The table below lists 9 films with (11-20) faces that contain sulfur with their band gap and mean nearest-neighbour distance. All of these values come from PBE calculations run in CP2K.

```
crystal	crystal structure	film	band gap (eV)	mean nearest-neighbour distance (Å)
ZnCdSeS(11-20)	P3m1	4.1 Å	2.53	2.37
Cd2SeS(11-20)	R3m	4.3 Å	2.07	2.52
SnPbSeS(11-20)	R3m	4.3 Å	1.41	2.72
ScCuS2(11-20)	P3m1	9.3 Å	1.09	2.33
Al2CS(11-20)	R3m	10.4 Å	0.91	2.01
Ta10B2C3S5(11-20)	–	8 Å, B at the surface	0.00	2.25
Ta10C3S5N2(11-20)	–	8 Å, N at the surface	0.00	2.22
Ta2CS(11-20)	–	8 Å, C at the surface	0.00	2.24
Ni2SeS(11-20)	P-6m2	3.6 Å	0.00	2.26
```

- A quick split helps here: the 3 crystals that contain tantalum come to 0.00 eV in mean band gap, the others to 1.33 eV.
- As a rough pattern, crystals with a larger band gap also tend to have a larger mean nearest-neighbour distance, though not every pair follows it.
- Al2CS(11-20) and Ta10B2C3S5(11-20) go against the trend. Al2CS(11-20) has the larger band gap of the two (0.91 eV versus 0.00 eV), but its mean nearest-neighbour distance of 2.01 Å is smaller than the 2.25 Å we get for Ta10B2C3S5(11-20).